Calculated maximum zone-centre phonon frequency without LO shift and volume per atom for crystals of three elements

What follows is a table of maximum zone-centre phonon frequency without LO shift and volume per atom for 11 crystals of three elements, computed with PET-OMat-S in UPET.

\begin{tabular}{lrrr}
\hline
crystal & structure & max. phonon at Γ, no LO shift (cm⁻¹) & volume per atom (Å³) \\
\hline
MgTaPt2 & P4/mmm & 289.15 & 16.17 \\
Ti2AlAs3 & P-6m2 & 280.02 & 18.12 \\
NbCo4W & F-43m & 373.72 & 12.33 \\
YCuS2 & P-4m2 & 306.76 & 23.30 \\
Zn3Cu3P4 & P-43m & 326.69 & 16.89 \\
Sc2AlN3 & C2/c & 676.39 & 10.62 \\
LaInAs & I4\_1md & 171.97 & 28.51 \\
PtAs2O6 & P-31m & 608.13 & 11.24 \\
Ru3WSi2 & P4/mmm & 409.61 & 13.36 \\
FeCoPt & I4mm & 243.54 & 12.98 \\
GaAlAs2 & P3m1 & 345.15 & 23.67 \\
\hline
\end{tabular}

Sc2AlN3 has the highest maximum zone-centre phonon frequency without LO shift here (676.39 cm⁻¹), and LaInAs the lowest (171.97 cm⁻¹). Crystals with a higher maximum zone-centre phonon frequency without LO shift mostly have a smaller volume per atom, though not in every case. An exception shows up with GaAlAs2, whose maximum zone-centre phonon frequency without LO shift of 345.15 cm⁻¹ is higher than that of FeCoPt (243.54 cm⁻¹). Its volume per atom, 23.67 Å³, is nonetheless larger than the 12.98 Å³ of FeCoPt.